## Crystals that contain barium: mean nearest-neighbour distance and formation energy

For 17 crystals that contain barium, I calculated the mean nearest-neighbour distance and formation energy with PBEsol in VASP. The results are in the table below. Unlike the other columns, the mean atomic mass is taken from the formula rather than from the calculations.

```
crystal      structure  mean nearest-neighbour distance (Å)  mean atomic mass (u)  formation energy (eV/atom)
Ba2Cu2SbP        P-6m2                               2.7856                 92.41                      -0.679
BaZrSe3       P6_3/mmc                               2.8414                 93.09                      -1.628
Ba2ZnAs2          Ibam                               2.8289                 97.98                      -0.973
Ba2Fe4P3Br3       Amm2                               2.4631                 69.22                      -0.662
BaTi2SnO6         Pmm2                               2.0046                 44.78                      -2.801
BaTl2         P6_3/mmc                               3.2376                182.03                      -0.435
Ba2BiSbO6       P4/mmm                               2.2822                 70.14                      -2.037
BaN2            I4/mmm                               1.7086                 55.11                      -0.680
BaSrTiNbO6        P4mm                               2.1425                 46.17                      -3.131
Ba2RuSnO6       P4/mmm                               2.1822                 59.04                      -2.057
BaMgPCl         P4/nmm                               2.6587                 57.01                      -1.299
BaNa2NCl        P4/mmm                               2.6120                 46.55                      -0.733
Ba3ZrTi2O9        P4mm                               2.1505                 49.53                      -3.262
BaSrLi2H6       P4/mmm                               2.0666                 24.49                      -0.565
Ba2TeS5           Cmm2                               2.5058                 70.32                      -1.144
BaMg2SbAs         C2/m                               2.8740                 76.52                      -0.855
Ba2Ag2BiSb       P-6m2                               3.0712                136.86                      -0.730
```

The mean nearest-neighbour distance is largest for BaTl2 and smallest for BaN2, at 3.2376 Å and 1.7086 Å. Crystals with a higher mean atomic mass tend, on the whole, to have a larger mean nearest-neighbour distance as well. For Ba2RuSnO6 and BaNa2NCl the tendency is reversed. The mean atomic mass is 59.04 u for Ba2RuSnO6 and 46.55 u for BaNa2NCl, while the mean nearest-neighbour distance is 2.1822 Å and 2.6120 Å, so that the mean nearest-neighbour distance of Ba2RuSnO6 is smaller despite its higher mean atomic mass.